For 10 point defects in crystals that contain oxygen, the maximum gap near the Fermi level, distance to the site's neighbours and maximum atomic spin moment listed here were calculated with HSE06, using the unnamed code.

| crystal | crystal structure | defect | max. gap near the Fermi level (eV) | mean distance to neighbours (Å) | max. spin moment of an atom (μB) |
|---|---|---|---|---|---|
| WO3 | P4/ncc | Rh-doped, cell of 32 atoms | 0.2 | 1.86 | 1.06 |
| LiLa2FeO6 | R-3 | 8.33% S | 1.5 | 2.28 | 2.84 |
| BiVO4 | I4_1/amd | P-doped, cell of 36 atoms | 1.9 | 2.24 | 0.45 |
| Ta2O5 | Pmmn | 12.5% Mn | 2.0 | 1.88 | 2.63 |
| HfO2 | P4_2/nmc | Ir-doped, cell of 24 atoms | 2.3 | 2.00 | 0.60 |
| Al2O3 | C2/m | As-doped, cell of 60 atoms | 2.6 | 2.37 | 0.34 |
| ZrSiO4 | I4_1/amd | C-doped, cell of 36 atoms | 2.7 | 1.78 | 0.91 |
| NbGaO4 | C2/m | Sn-doped, cell of 36 atoms | 3.9 | 2.05 | 0.43 |
| Li2O | antifluorite | Cd-doped, cell of 48 atoms | 4.0 | 2.28 | 0.13 |
| BaSc2Se4O12 | P-1 | Ga-doped, cell of 38 atoms | 4.6 | 1.76 | 0.22 |

A larger maximum gap near the Fermi level is, for the most part, accompanied by a smaller maximum atomic spin moment. Against this tendency, C-doped ZrSiO4 has a larger maximum gap near the Fermi level than P-doped BiVO4 (2.7 eV against 1.9 eV) but a larger maximum atomic spin moment (0.91 μB against 0.45 μB). Between Rh-doped WO3 and Ga-doped BaSc2Se4O12 lies the full spread in maximum gap near the Fermi level, from 0.2 eV to 4.6 eV.